A survey of crystals of three elements: computed density, band gap, volume per atom and formation energy

The following table reports calculated values of the density, band gap, volume per atom and formation energy for 9 crystals of three elements, obtained at the r2SCAN level in GPAW 26.7.0.

```
crystal   structure  density (g/cm³)  band gap (eV)  volume per atom (Å³)  formation energy (eV/atom)
BaAlSn        P-6m2            4.802            0.0                  32.6                      −0.561
CaSn2Sb2      P-3m1            5.413            0.0                  32.0                      −0.238
CuAgI2       I4/mcm            6.461            0.5                  27.3                       0.047
LiAsSe2          Cc            4.393            0.9                  22.7                      −0.640
SrHBr        P4/nmm            4.289            4.3                  21.8                      −1.676
TiPdGe        P-62m            8.074            0.0                  15.6                      −0.714
Ni3PtSi4         R3            8.294            0.0                  12.1                      −0.301
HfSi5C6        P3m1            4.800            1.3                  11.3                      −0.220
Li2PtH4      I4/mmm            5.331            2.3                   9.5                      −0.475
```

With almost matching densities of 5.413 g/cm³ and 5.331 g/cm³, CaSn2Sb2 and Li2PtH4 nonetheless differ distinctly in band gap (0.0 eV versus 2.3 eV). Taken together, the entries show the band gap falling as the density grows in most cases, so that a higher density mostly goes with a smaller band gap. One departure from the trend concerns CuAgI2 and BaAlSn. Although the density of CuAgI2 is higher, at 6.461 g/cm³ compared with 4.802 g/cm³, its band gap is larger, 0.5 eV against 0.0 eV. The comparison of Li2PtH4 with LiAsSe2 also breaks the pattern: with 5.331 g/cm³ against 4.393 g/cm³, Li2PtH4 has the higher density of the two, while its band gap (2.3 eV) is larger than that of LiAsSe2 (0.9 eV).